This table gives minimum direct gaps for 14 crystals that contain lead. None of these values are measured. They come from HSE06@PBE calculations carried out in GPAW. We took the structures as relaxed with r2SCAN and did not relax them again. Unlike the other columns, the mean atomic mass follows from the chemical formula and needs no calculation.

```
crystal       structure  minimum direct gap (eV)  mean atomic mass (u)
Cs4SnPb3Br12      Im-3m                    1.775                111.54
Pb3IF5           Cmc2_1                    4.412                 93.72
PbCl2              Pnma                    4.965                 92.70
PbCl2            rutile                    3.957                 92.70
BaHf2PbO6          I4mm                    5.221                 79.75
Cs2PbCl6          Fm-3m                    2.576                 76.19
ZrSn2Pb3O9         Cmmm                    3.805                 72.95
NbPb2SbO6          Pmm2                    2.053                 72.51
In2PbO4            Ama2                    3.649                 71.55
Zr2Pb4Sb2O13       Imm2                    3.501                 69.66
Ba4Sn5PbO15      P4/mmm                    3.071                 63.60
CaSn2PbO6        P4/mmm                    4.395                 58.07
PbSe2O5          P2_1/c                    4.557                 55.64
Si4PbC5              Cm                    1.911                 37.96
```

- The minimum direct gap and the mean atomic mass do not appear to be related in any clear way for these crystals.
- With minimum direct gaps of 4.412 eV and 4.395 eV, Pb3IF5 and CaSn2PbO6 are hardly different in this respect. Their mean atomic masses, 93.72 u and 58.07 u, are clearly apart.
- Of all the crystals listed, BaHf2PbO6 has the largest minimum direct gap, at 5.221 eV. The smallest value belongs to Cs4SnPb3Br12, at 1.775 eV.